**The density, band gap and lattice parameter a of crystals of space group P4/mmm that contain oxygen**

We calculated the density, band gap and lattice parameter a of 8 crystals of space group P4/mmm that contain oxygen. The calculations used LDA+U and were run in SIESTA. The mean atomic mass comes from the formula, not from the calculations.

<table>
<tr><th>crystal</th><th>mean atomic mass (u)</th><th>density (g/cm³)</th><th>band gap (eV)</th><th>a (Å)</th></tr>
<tr><td>SrTi2SnO6</td><td>39.81</td><td>5.6</td><td>1.8</td><td>3.884</td></tr>
<tr><td>Ca2ZrTiO6</td><td>31.52</td><td>4.2</td><td>2.0</td><td>3.967</td></tr>
<tr><td>BaSrTi2O6</td><td>41.67</td><td>5.7</td><td>2.1</td><td>3.923</td></tr>
<tr><td>Ba2ZrTiO6</td><td>50.97</td><td>6.3</td><td>2.1</td><td>4.074</td></tr>
<tr><td>BaSr2Ti3O9</td><td>40.01</td><td>5.6</td><td>2.1</td><td>3.911</td></tr>
<tr><td>Sr2ZrTiO6</td><td>41.03</td><td>5.3</td><td>2.1</td><td>4.008</td></tr>
<tr><td>Ba2TiSnO6</td><td>53.72</td><td>6.8</td><td>2.3</td><td>5.702</td></tr>
<tr><td>Sr2TiSnO6</td><td>43.78</td><td>5.8</td><td>2.8</td><td>5.599</td></tr>
</table>

The largest band gap belongs to Sr2TiSnO6, at 2.8 eV. The smallest belongs to SrTi2SnO6, at 1.8 eV. As a tendency, the mean atomic mass is higher in crystals whose band gap is larger. An exception to the trend: Ca2ZrTiO6 has a larger band gap than SrTi2SnO6 (2.0 eV against 1.8 eV), but a lower mean atomic mass (31.52 u against 39.81 u).